The table lists 7 films that contain aluminium. For each, it gives the density of states near the Fermi level and work function. All values were calculated with PBE+D3 in CP2K. Before these calculations, the structures were relaxed. The method for that step was PBE.

| crystal | crystal structure | film | DOS within 0.2 eV of the Fermi level (states/eV per atom) | work function (eV) |
|---|---|---|---|---|
| Al4Cu(001) | C2/m | 11.9 Å | 0.395 | 4.48 |
| Al2Si(10-10) | CdI2 type | 17.2 Å | 0.381 | 4.35 |
| CaAlSi(11-20) | P-6m2 | 10.5 Å | 0.444 | 4.31 |
| MgAlAg2(110) | Heusler | 6.9 Å | 0.341 | 4.25 |
| LiAl3(111) | Cu3Au type | 14.0 Å | 0.391 | 4.13 |
| AlAg(100) | P2/m | 3.7 Å | 0.299 | 4.05 |
| Lu2Al2InAs(010) | Amm2 | 8.4 Å | 0.331 | 3.82 |

Compare the density of states near the Fermi level with the work function. Crystals with a higher density of states near the Fermi level mostly have a larger work function too. This is a tendency, not a rule. An exception is CaAlSi(11-20) compared with Al4Cu(001). Its density of states near the Fermi level is higher: 0.444 states/eV per atom versus 0.395 states/eV per atom. Its work function is smaller: 4.31 eV versus 4.48 eV. The top value of the work function belongs to Al4Cu(001): 4.48 eV. The bottom value belongs to Lu2Al2InAs(010): 3.82 eV.